Below are the maximum zone-centre phonon frequency without LO shift and bulk modulus of 9 crystals that contain yttrium. Every value was computed with PBEsol using the unnamed code.

| crystal | max. phonon at Γ, no LO shift (cm⁻¹) | bulk modulus (GPa) |
|---|---|---|
| YWO4 (Cmmm) | 795 | 193.07 |
| YSc4N5 (R-3m) | 624 | 201.17 |
| YSc2In2N5 (R-3m) | 598 | 189.10 |
| Y3ScAl4In4N12 (P3m1) | 644 | 194.10 |
| Y6AlInN8 (C2/m) | 602 | 175.57 |
| YHfN2 (R-3m) | 561 | 225.33 |
| YAlN2 (P3m1) | 752 | 137.89 |
| YSc2N3 (I4/mmm) | 588 | 190.95 |
| Na3Y2ScO6 (C2/m) | 503 | 94.38 |

We see no consistent pattern between the bulk modulus and the maximum zone-centre phonon frequency without LO shift among these entries. The maximum zone-centre phonon frequency without LO shift ranges from 503 cm⁻¹ for Na3Y2ScO6 up to 795 cm⁻¹ for YWO4.